## Table of minimum optical phonon frequency and maximum zone-centre phonon frequency without LO shift for crystals that contain hydrogen

For 10 crystals that contain hydrogen, the table gives the minimum optical phonon frequency and maximum zone-centre phonon frequency without LO shift as calculated with SevenNet-0+D3(BJ) in SevenNet.

```
crystal	min. optical phonon at Γ (cm⁻¹)	max. phonon at Γ, no LO shift (cm⁻¹)
SrH2 (fluorite)	681	917.3
CuSiH12N2O6 (P-1)	112	3438.3
CaCdH4O4 (P2/m)	89	3731.7
Sc2H3Br3 (R32)	87	1833.0
CuPbH12N2O6 (P-1)	77	3447.9
NaMgHBr2 (P2/m)	60	1848.1
NaMgHCl2 (P2/m)	42	1957.6
K2CaH2Br2 (P4/mmm)	36	1226.8
CdAgHCO3 (P-6m2)	-133	1922.2
RbCdHCO3 (P-6m2)	-184	1547.6
```

For maximum zone-centre phonon frequency without LO shift, the values run between 917.3 cm⁻¹ for SrH2 and 3731.7 cm⁻¹ for CaCdH4O4. Across the table, maximum zone-centre phonon frequency without LO shift and minimum optical phonon frequency vary without a clear pattern between them. For the 5 crystals that contain oxygen, the mean maximum zone-centre phonon frequency without LO shift is 2817.5 cm⁻¹. For all others it is 1556.6 cm⁻¹.

A negative value in this table stands for an imaginary phonon frequency, which means the structure is not stable in this form. Keep in mind that the calculations do not tell us which of these crystals can be made. Some of them exist only on paper.